## Crystals that contain nitrogen: volume per atom and density of states near the Fermi level

Listed are 8 crystals that contain nitrogen with their volume per atom and density of states near the Fermi level, as calculated with PBE+D3(BJ) in Quantum ESPRESSO.

| crystal | volume per atom (Å³) | DOS within 0.2 eV of the Fermi level (states/eV per atom) |
|---|---|---|
| Al2B2AsN3 (P3m1) | 10.18 | 0.1 |
| Al2B2SbN3 (P3m1) | 11.05 | 0.1 |
| Ga2B2PN3 (P3m1) | 11.54 | 0.2 |
| B2SbN (Cmm2) | 14.93 | 0.2 |
| In3Sb2N (Immm) | 22.50 | 0.3 |
| AgS2N (Imm2) | 17.58 | 0.4 |
| AgSe2N (Imm2) | 19.52 | 0.5 |
| MgSiN2 (P-6m2) | 12.86 | 0.6 |

The volume per atom and the density of states near the Fermi level largely follow each other: a larger volume per atom usually comes with a higher density of states near the Fermi level. An exception: the volume per atom of In3Sb2N is larger than that of MgSiN2 (22.50 Å³ against 12.86 Å³), whereas its density of states near the Fermi level is lower (0.3 states/eV per atom against 0.6 states/eV per atom). The 4 crystals that contain boron have a mean volume per atom of 11.93 Å³, the others one of 18.11 Å³.